I calculated densities of states near the Fermi level for 9 crystals of space group Pm with PW91, using FLEUR. The results are collected in the table below. The crystal structures were relaxed beforehand with PBE. The mean atomic mass is not a result of the calculations. It follows directly from the formula.

```
crystal	DOS within 0.2 eV of the Fermi level (states/eV per atom)	mean atomic mass (u)
CoPt3Si4	0.28	94.56
In2Cu3Ag3	0.30	92.99
Ti2PdPtGe4	0.48	85.97
Pd3PtSi4	0.29	78.34
Ni3IrSi2Ge2	0.29	71.22
Al2Cu3Ag3	0.32	71.03
Ni3PtSi4	0.30	60.44
Ti2NiPtSi4	0.60	57.73
ZrTi2MoSi4	0.57	49.41
```

The largest value of density of states near the Fermi level in this set, 0.60 states/eV per atom, is that of Ti2NiPtSi4. The smallest, 0.28 states/eV per atom, is that of CoPt3Si4. Sorting by density of states near the Fermi level shows a tendency: the crystals with a higher density of states near the Fermi level mostly have a lower mean atomic mass. An exception is Ti2PdPtGe4: its density of states near the Fermi level (0.48 states/eV per atom) is higher than that of Ni3PtSi4 (0.30 states/eV per atom), yet its mean atomic mass (85.97 u) is higher than that of Ni3PtSi4 (60.44 u). For the 3 crystals that contain titanium, the density of states near the Fermi level averages 0.55 states/eV per atom. For all other crystals in the table it averages 0.30 states/eV per atom.